Calculated volume per atom and density for crystals of two elements

The table lists the volume per atom and density of 13 crystals of two elements, calculated with PBE in the unnamed code. We take the mean atomic mass from the formula. It is not a calculation result.

| crystal | structure | volume per atom (Å³) | density (g/cm³) | mean atomic mass (u) |
|---|---|---|---|---|
| FeB3 | I4/mmm | 6.75 | 5.43 | 22.1 |
| Ti2B | P6/mmm | 14.18 | 4.16 | 35.5 |
| MoF | zinc blende | 14.58 | 6.55 | 57.5 |
| SiC | Fmm2 | 16.26 | 2.05 | 20.0 |
| Ta2Ru | I4/mmm | 16.74 | 15.31 | 154.3 |
| CaO | P3_212 | 17.21 | 2.71 | 28.0 |
| Ga2As | P4/nmm | 19.86 | 5.98 | 71.5 |
| Hf7S | P-6m2 | 21.52 | 12.36 | 160.2 |
| RbRu2 | CdI2 type | 27.12 | 5.87 | 95.9 |
| CaSc | P4/mmm | 31.86 | 2.22 | 42.5 |
| LiPb2 | Pn-3m | 32.58 | 7.16 | 140.4 |
| NaY | rock salt | 33.17 | 2.80 | 55.9 |
| CsH | rock salt | 33.28 | 3.34 | 67.0 |

Ta2Ru tops the table in density with 15.31 g/cm³. SiC sits at the bottom with 2.05 g/cm³. A higher mean atomic mass usually goes with a higher density in this set. CaSc and FeB3 go the other way. CaSc has the higher mean atomic mass, 42.5 u against 22.1 u, and still its density is lower, 2.22 g/cm³ against 5.43 g/cm³. The larger volume per atom of CaSc explains why it is less dense than FeB3 despite its heavier atoms. Each atom of CaSc occupies 31.86 Å³, compared with 6.75 Å³ in FeB3, and density is mean atomic mass divided by volume per atom.